**Calculated density and lattice parameter a of crystals of space group P-43m that contain gold**

Using UPET and PET-MAD-S 1.6, we obtained the density and lattice parameter a of 6 crystals of space group P-43m that contain gold, listed in the table that follows. The mean atomic mass listed alongside is simply derived from each formula.

```
crystal,density (g/cm³),a (Å),mean atomic mass (u)
Mg4Cu3AuSn4,6.52,6.25,79.97
YScGaAu,7.88,6.96,100.14
Mg4CuAu3Sn4,7.85,6.38,102.21
Au4NF,12.17,4.82,136.81
Au4PF,10.33,5.13,139.64
Au4AsF,10.19,5.24,146.97
```

Crystals with a larger lattice parameter a mostly show a lower density, although not every pair need follow this. Compare YScGaAu and Mg4Cu3AuSn4. YScGaAu has the larger lattice parameter a, 6.96 Å against 6.25 Å, yet the density of YScGaAu, at 7.88 g/cm³, is higher than the 6.52 g/cm³ of Mg4Cu3AuSn4. At the top end of the lattice parameter a values sits YScGaAu with 6.96 Å. At the bottom end is Au4NF with 4.82 Å. Splitting the table, we find a mean lattice parameter a of 5.06 Å for the 3 crystals that contain fluorine and of 6.53 Å for all others.